**Table of formation energy, density and maximum atomic spin moment for crystals of two elements**

Calculated formation energy, density and maximum atomic spin moment are given below for 10 crystals of two elements. All values were obtained with PBEsol using VASP.

```
crystal  structure  formation energy (eV/atom)  density (g/cm³)  max. spin moment of an atom (μB)
VS2           Pa-3                     -0.6713            4.020                               1.5
VS2           Pnnm                     -0.8748            4.099                               0.9
MoO2        rutile                     -1.8381            6.295                               1.7
Fe5Co2        C2/m                     -0.0046            8.572                               2.5
MnFe7         Cmmm                      0.0190            8.575                               2.1
LaNi5       P6/mmm                     -0.2711            8.752                               0.3
Co3Ni2       P-3m1                      0.0016            9.422                               1.6
Co3Cu        P-3m1                      0.0334            9.430                               1.6
Co2Pb3       P-4c2                      0.3516           12.536                               0.8
CrHg6        Fm-3m                      0.2016           13.166                               3.7
```

The highest formation energy here belongs to Co2Pb3 (0.3516 eV/atom), and the lowest to MoO2 (-1.8381 eV/atom). As a rule, though not always, a higher density comes with a higher formation energy. MoO2 does not follow this pattern: its density is higher than that of VS2 (Pa-3) (6.295 g/cm³ against 4.020 g/cm³), yet its formation energy is lower (-1.8381 eV/atom against -0.6713 eV/atom). The 4 crystals that contain cobalt have a mean formation energy of 0.0955 eV/atom. For the remainder the mean is -0.5725 eV/atom.